### Results for crystals that contain tin: band gaps

I have now computed band gaps for 13 crystals that contain tin with HSEsol, running VASP, and the results are collected in the following table. All structures were relaxed beforehand with r2SCAN, and I kept them fixed for the calculations reported here. The column of mean atomic mass is derived from the formula of each crystal rather than calculated.

\begin{tabular}{lrrr}
\hline
crystal & structure & band gap (eV) & mean atomic mass (u) \\
\hline
ZnGa2SnN4 & Pm & 1.44 & 47.4 \\
Ti2SnPb3O9 & Cm & 3.55 & 65.3 \\
Hf2SiSnO8 & I-4m2 & 5.23 & 52.6 \\
GeSn2Te2Se & P3m1 & 0.54 & 107.4 \\
Sn4TeSe2S & Pmmm & 0.00 & 99.1 \\
BaSnS2 & P2\_1/c & 2.31 & 80.0 \\
CdCu2SnO4 & C2/m & 1.42 & 52.8 \\
SnSiO4 & Cmmm & 4.01 & 35.1 \\
In2SnTe4 & I-4m2 & 0.00 & 122.7 \\
Cs2SnCl6 & Fm-3m & 3.99 & 66.4 \\
CsSnIBr2 & P4/mmm & 0.81 & 107.7 \\
SiSnAs2 & I-42d & 0.00 & 74.2 \\
WSnSeS3 & Ima2 & 0.00 & 79.6 \\
\hline
\end{tabular}

Hf2SiSnO8 and CdCu2SnO4 have nearly the same mean atomic mass (52.6 u and 52.8 u), yet their band gap differs clearly, at 5.23 eV against 1.42 eV. I see a general tendency for a higher mean atomic mass to go with a smaller band gap. The trend does not hold for CsSnIBr2 and SiSnAs2. Although the mean atomic mass of CsSnIBr2 is higher (107.7 u compared with 74.2 u), its band gap of 0.81 eV is larger than the 0.00 eV of SiSnAs2. Among the crystals that contain oxygen, 4 in all, the band gap averages 3.55 eV, against 1.01 eV for the others.

These results do not establish that all of the crystals can be made. Some of them exist so far only on paper.